# Table of density and net spin moment per atom for crystals of space group P3m1

We ran PBE calculations in VASP 6.6.1 for 9 crystals of space group P3m1. The table shows the resulting density and net spin moment per atom.

```
crystal     density (g/cm³)  net moment per atom (μB)
VInSnC                 6.11                       0.2
NdYO3                  6.42                       0.6
Ta3Cr3C4              11.01                       0.2
EuZnAlP2               5.13                       1.4
TiSnPbC                7.40                       0.3
MnCo9PdPt             10.27                       1.6
TiTa2CrN4              8.74                       0.2
Co2AgRh               10.07                       1.0
TaNb2Co8Mo            10.30                       0.5
```

- The net spin moment per atom does not follow the density in any obvious way.
- MnCo9PdPt has a density of 10.27 g/cm³ and TaNb2Co8Mo one of 10.30 g/cm³. Their net spin moment per atom values, 1.6 μB and 0.5 μB, lie well apart.
- Averaged over the 3 crystals that contain carbon, the net spin moment per atom is 0.2 μB. For the rest it is 0.9 μB.

Volumes from PBE tend to be a little too large. As a result, densities are a little too low.